UPET 0.3.1 calculations with PET-OMat-S provided the elastic constant C13, minimum optical phonon frequency, elastic constant C33 and elastic constant C11 of the 10 crystals that contain sodium in the table.

| crystal | structure | C13 (GPa) | min. optical phonon at Γ (cm⁻¹) | C33 (GPa) | C11 (GPa) |
|---|---|---|---|---|---|
| NaRu3Si2 | P6/mmm | 130 | -111 | 269.06 | 178.1 |
| NaNbSO2 | P4/mmm | 34 | -212 | 220.49 | 359.7 |
| Na2PtO6 | R-3 | 62 | 82 | 132.56 | 66.8 |
| KNaSi7 | P3m1 | 27 | 111 | 72.00 | 52.9 |
| Na2LiCuS2 | P-6m2 | 18 | 82 | 39.66 | 109.0 |
| Na4Mg2CS2 | P4/mmm | 13 | 80 | 36.61 | 64.2 |
| NaEuInHg | P4/nmm | 20 | 15 | 34.69 | 44.5 |
| K3Na3Bi2 | P-6m2 | 4 | 25 | 25.87 | 17.5 |
| Na2LiCuTe2 | P-6m2 | 13 | 47 | 22.44 | 77.4 |
| Rb2Na2PCl | R-3m | 4 | -73 | 13.59 | 16.9 |

KNaSi7 has the highest minimum optical phonon frequency in the table, 111 cm⁻¹. The lowest value, -212 cm⁻¹, belongs to NaNbSO2. For these crystals, the elastic constant C11 and the minimum optical phonon frequency appear unrelated. Imaginary phonon frequencies are listed in the table as negative numbers. Their presence shows that the structure, as given, is not stable.